Below are 7 single layers that contain iodine with their ionisation energy, band gap and electron affinity. Each value was calculated in Quantum ESPRESSO with HSE06. Before these calculations, all structures had been relaxed with PBEsol.

```
crystal  ionisation energy (eV)  band gap (eV)  electron affinity (eV)
CrI3                      6.519            2.0                   4.494
CrIBr2                    7.043            2.6                   4.469
NaAlI4                    6.416            2.6                   3.810
AgI                       6.498            3.2                   3.290
CdI2                      7.144            3.5                   3.637
CaMg2I6                   7.002            4.6                   2.394
MgI2                      7.285            4.9                   2.407
```

The largest electron affinity belongs to CrI3 (4.494 eV). The smallest electron affinity belongs to CaMg2I6 (2.394 eV). Crystals with a larger electron affinity mostly have a smaller band gap. There are exceptions. CdI2 is an exception. Its electron affinity is larger than that of AgI (3.637 eV against 3.290 eV). Yet its band gap is larger: 3.5 eV against 3.2 eV.